Density of states near the Fermi level, maximum atomic spin moment, mean nearest-neighbour distance and work function of films that contain iron

For 7 films that contain iron, the density of states near the Fermi level, maximum atomic spin moment, mean nearest-neighbour distance and work function were calculated with PBEsol using SIESTA, and the results are given below.

| crystal | crystal structure | film | DOS within 0.2 eV of the Fermi level (states/eV per atom) | max. spin moment of an atom (μB) | mean nearest-neighbour distance (Å) | work function (eV) |
|---|---|---|---|---|---|---|
| FeNiF4(010) | Cmmm | 13.4 Å | 0.82 | 3.87 | 2.0056 | 5.322 |
| Mn2Fe3Co5(010) | – | 10 Å, Mn at the surface | 0.97 | 3.34 | 2.3966 | 4.492 |
| Fe3Ni2(110) | I4/mmm | 7.1 Å | 1.01 | 3.02 | 2.4276 | 4.238 |
| MnFe2Ni2(110) | – | 8 Å, Mn at the surface | 1.04 | 3.82 | 2.3530 | 3.980 |
| Fe2Co(100) | Fmmm | 5.6 Å | 1.11 | 3.04 | 2.3343 | 3.747 |
| FeCoNi(11-20) | P3m1 | 4.9 Å | 1.23 | 2.99 | 2.3635 | 3.928 |
| FeNi2(110) | – | 7 Å, Fe at the surface | 1.39 | 2.99 | 2.3899 | 3.715 |

At 5.322 eV, FeNiF4(010) showed the largest work function of the table. FeNi2(110) showed the smallest work function, at 3.715 eV. As a tendency, the density of states near the Fermi level was lower for crystals with a larger work function. FeCoNi(11-20) and Fe2Co(100) did not follow this tendency. FeCoNi(11-20) had the larger work function of the two (3.928 eV against 3.747 eV), but its density of states near the Fermi level of 1.23 states/eV per atom was higher than the 1.11 states/eV per atom of Fe2Co(100). A similar work function did not mean a similar density of states near the Fermi level: Fe2Co(100) and FeNi2(110) had 3.747 eV and 3.715 eV, yet 1.11 states/eV per atom and 1.39 states/eV per atom.